Using LAMMPS at the rigid-ion Morse level, we obtain the lattice parameter c, lattice parameter b and density of 6 crystals of space group Pnc2 that contain oxygen, listed in the table.

```json
[
  {"crystal": "SnSiO4", "c (Å)": 5.72, "b (Å)": 4.66, "density (g/cm³)": 5.543},
  {"crystal": "TiGeO4", "c (Å)": 5.44, "b (Å)": 4.49, "density (g/cm³)": 5.169},
  {"crystal": "TiSnO4", "c (Å)": 5.63, "b (Å)": 4.68, "density (g/cm³)": 5.729},
  {"crystal": "ZrTiO4", "c (Å)": 5.69, "b (Å)": 4.76, "density (g/cm³)": 4.865},
  {"crystal": "GeSnO4", "c (Å)": 5.55, "b (Å)": 4.62, "density (g/cm³)": 6.649},
  {"crystal": "ZrSnO4", "c (Å)": 5.77, "b (Å)": 4.83, "density (g/cm³)": 6.188}
]
```

Among the crystals, GeSnO4 reaches the highest density with 6.649 g/cm³, while ZrTiO4 shows the lowest density with 4.865 g/cm³. In this table the density and the lattice parameter c show no clear relation. The 3 crystals that contain titanium have a mean density of 5.254 g/cm³, and the others have one of 6.127 g/cm³.